The band gaps of crystals that contain molybdenum as calculated

I used PySCF with PBEsol to calculate the band gaps of 9 crystals that contain molybdenum. The table collects the results. The crystal structures come from an earlier relaxation with rev-vdW-DF2. The mean atomic mass in the table is not a calculated result. It follows from the formula.

| crystal | structure | mean atomic mass (u) | band gap (eV) |
|---|---|---|---|
| NbW2MoTe8 | Pmm2 | 131 | 0.000 |
| Ti3MoSe6S2 | P3m1 | 65 | 0.000 |
| PtMoTe3Se | P3m1 | 125 | 0.000 |
| Nb3MoSe6S2 | P3m1 | 76 | 0.000 |
| Mo4Te6SeS | Pm | 105 | 0.391 |
| WMoTe2SeS | P3m1 | 108 | 0.461 |
| W3MoSe6S2 | P3m1 | 99 | 0.500 |
| WMoTe4 | P-3m1 | 132 | 0.689 |
| WMoSe4 | P-3m1 | 99 | 0.843 |

For the crystals that contain tungsten, 5 in all, the band gap averages 0.499 eV, while the others average 0.098 eV. I see no clear relation between the band gap and the mean atomic mass in this table.